## Computed volume per atom and formation energy of crystals that contain boron

The following table gives calculated volume per atom and formation energy for 10 crystals that contain boron. The calculations used PET-MAD-S 1.6 as implemented in UPET.

| crystal | volume per atom (Å³) | formation energy (eV/atom) |
|---|---|---|
| AlB3AsN3 (P3m1) | 8.646 | -0.793 |
| Sc2AlBN4 (Cm) | 11.224 | -1.373 |
| AlWB (Cmcm) | 11.487 | -0.338 |
| Na2GaBC2 (P-6m2) | 12.480 | 0.316 |
| Pd3B (Pnma) | 12.779 | -0.268 |
| LaIr3B2 (P6/mmm) | 13.790 | -0.708 |
| GaBSbN (Pmm2) | 17.612 | -0.040 |
| InBSbN (Pmm2) | 18.645 | -0.005 |
| AlIn2B3As6 (Cm) | 19.443 | -0.022 |
| AlBSb2 (R3m) | 23.605 | 0.231 |

Na2GaBC2 shows the highest formation energy in the table (0.316 eV/atom), while Sc2AlBN4 shows the lowest formation energy (-1.373 eV/atom). In most pairs of crystals, the one whose formation energy is higher also has the larger volume per atom. One departure from the trend concerns Na2GaBC2 and GaBSbN. The formation energy is 0.316 eV/atom for Na2GaBC2 and -0.040 eV/atom for GaBSbN, while the volume per atom is 12.480 Å³ and 17.612 Å³ respectively, so the volume per atom of Na2GaBC2 is smaller. Of the entries, 3 contain antimony. Their formation energy averages 0.062 eV/atom, against -0.455 eV/atom for the others.